The table lists the volume per atom, density and band gap of 7 crystals of space group Pm-3m that contain oxygen, calculated with PBEsol in Quantum ESPRESSO.

```
crystal  volume per atom (Å³)  density (g/cm³)  band gap (eV)
Rb3BrO                   32.2            3.631          0.402
Sr3PbO                   26.8            6.023          0.000
Zn4SO3                   11.3            6.281          0.783
Fe3NiO                   10.4            7.712          0.000
ZrHf3O8                  10.7            9.794          3.429
Hf3GeO8                  10.3            9.865          0.000
Hf3SnO8                  10.7           10.099          0.469
```

Here volume per atom and band gap vary without a clear connection.